## Results for crystals of space group R3m: volume per atom and band gap

The table below lists the volume per atom and band gap of 8 crystals of space group R3m, calculated with PW91 in ABINIT.

| crystal | volume per atom (Å³) | band gap (eV) |
|---|---|---|
| WSiC2 | 11.762 | 0.00 |
| MoSiC2 | 11.718 | 0.00 |
| HgZnTe2 | 33.028 | 0.00 |
| KNbO3 | 13.339 | 2.42 |
| ZnHgSe2 | 26.934 | 0.00 |
| ZnCdTe2 | 32.719 | 0.60 |
| Na3SI | 30.319 | 2.49 |
| ZnCdSe2 | 26.466 | 0.58 |

The 4 crystals that contain zinc have a mean band gap of 0.29 eV, against 1.23 eV for the others. Comparing the volume per atom with the band gap across the table, no consistent relation emerges.